For 17 films that contain iron, the surface energy and mean nearest-neighbour distance were obtained from MACE-MPA-0 calculations carried out with MACE 0.3.16, and the results are collected in the following table.

```
crystal,crystal structure,film,surface energy (J/m²),mean nearest-neighbour distance (Å)
MnFeB2(100),Pmn2_1,8.9 Å,2.8,1.917
MnFe2(001),I4/mmm,10.6 Å,2.8,2.460
FeMoP(010),Pnma,3.6 Å,2.5,2.385
FeNiSi2(010),Pmn2_1,5.3 Å,2.5,2.286
FeNi4(100),C2/m,3.6 Å,2.3,2.405
MnFeCo2(010),Imm2,8.0 Å,2.2,2.425
FeCoPt(100),Imm2,3.9 Å,2.1,2.476
FeNi3(100),Pmmn,6.0 Å,2.1,2.446
FeNi2Pd(100),I4/mmm,7.3 Å,2.1,2.511
AlFe2Co(110),P4/mmm,5.8 Å,1.9,2.426
MnFeNiPt(110),P4mm,9.5 Å,1.9,2.524
FeCoNi2(110),Pmmm,4.0 Å,1.9,2.430
Fe2NiRu(110),P4/mmm,4.2 Å,1.9,2.421
Fe3Ge(111),Cu3Au type,6.3 Å,1.6,2.538
Fe2PdPt(110),Pmmm,4.3 Å,1.6,2.584
FeCoPd2(110),Pmmm,4.4 Å,1.5,2.512
Fe2As(100),P4/nmm,3.7 Å,1.1,2.461
```

As a rule, those crystals whose mean nearest-neighbour distance is larger have a surface energy that is lower. Not every crystal fits. MnFe2(001) has a larger mean nearest-neighbour distance than Fe2NiRu(110) (2.460 Å against 2.421 Å), but a higher surface energy (2.8 J/m² against 1.9 J/m²). Similarly, whereas MnFeNiPt(110) has a larger mean nearest-neighbour distance than Fe2As(100) (2.524 Å and 2.461 Å respectively), the surface energy of MnFeNiPt(110) is higher than that of Fe2As(100), with values of 1.9 J/m² and 1.1 J/m². With mean nearest-neighbour distances of 2.446 Å and 2.461 Å, FeNi3(100) and Fe2As(100) are almost alike in this respect, whereas their surface energies, 2.1 J/m² and 1.1 J/m², are clearly apart. The mean nearest-neighbour distance ranges from 1.917 Å for MnFeB2(100) to 2.584 Å for Fe2PdPt(110).